Effective electron mass and Poisson's ratio for a set of crystals that contain yttrium

The table lists the effective electron mass and Poisson's ratio of 12 crystals that contain yttrium, calculated with PBE in VASP.

| crystal | electron mass (mₑ) | Poisson's ratio |
|---|---|---|
| YSc2InN4 (P4/mmm) | 0.240 | 0.2289 |
| LuYO3 (P3m1) | 0.460 | 0.3730 |
| YGaO3 (R3c) | 0.440 | 0.2908 |
| LiYSeO (P3m1) | 0.830 | 0.3828 |
| YH2Cl (P6/mmm) | 0.655 | 0.3128 |
| YNbO4 (Cmmm) | 0.888 | 0.3033 |
| LaYO3 (P3m1) | 1.039 | 0.3825 |
| K2NaYF6 (Fm-3m) | 0.564 | 0.2780 |
| YAlO3 (P3m1) | 0.393 | 0.2624 |
| LiYSO (P3m1) | 0.816 | 0.3524 |
| Y2Te2O (P-6m2) | 0.484 | 0.3404 |
| YAl3N4 (Cmmm) | 0.363 | 0.2315 |

- The Poisson's ratio ranges from 0.2289 for YSc2InN4 to 0.3828 for LiYSeO.
- The effective electron mass is mostly larger where the Poisson's ratio is higher, though not in every case.
- LuYO3 and YNbO4 run against this tendency: LuYO3 has the higher Poisson's ratio (0.3730 against 0.3033), yet its effective electron mass is smaller (0.460 mₑ against 0.888 mₑ).
- The mean Poisson's ratio is 0.3359 among the 8 crystals that contain oxygen and 0.2628 among the others.